The table covers 8 silicon-doped crystals. Their substitution energy and change in volume per atom were obtained from calculations with SevenNet-l3i5 in SevenNet.

```
crystal      crystal structure                      defect  substitution energy (eV)  change in volume (%)
Th2GaH4                 I4/mcm  Si-doped, cell of 42 atoms                      -0.2                 -0.44
BSb                zinc blende  Si-doped, cell of 32 atoms                       0.3                  3.13
AlGaInAs3                 P3m1  Si-doped, cell of 24 atoms                       0.4                 -2.58
AlGa3InSb5                 R3m  Si-doped, cell of 30 atoms                       0.5                 -1.80
Al2Ga4SbAs5               P3m1  Si-doped, cell of 36 atoms                       1.5                  0.17
Mo2C                     P-31m  Si-doped, cell of 27 atoms                       2.3                  3.35
RuO2                  P4_2/mnm  Si-doped, cell of 24 atoms                       3.5                  3.69
SrTiO3                  I4/mcm  Si-doped, cell of 40 atoms                       9.0                  5.27
```

Where the change in volume per atom is larger, the substitution energy is usually higher too. Si-doped Th2GaH4 and Si-doped AlGaInAs3 do not follow this: Si-doped Th2GaH4 has the larger change in volume per atom (-0.44 % against -2.58 %), but its substitution energy is lower (-0.2 eV against 0.4 eV). Si-doped BSb versus Si-doped AlGa3InSb5 is a further counterexample: the change in volume per atom is larger for Si-doped BSb (3.13 % against -1.80 %), whereas the substitution energy is lower for Si-doped BSb (0.3 eV against 0.5 eV).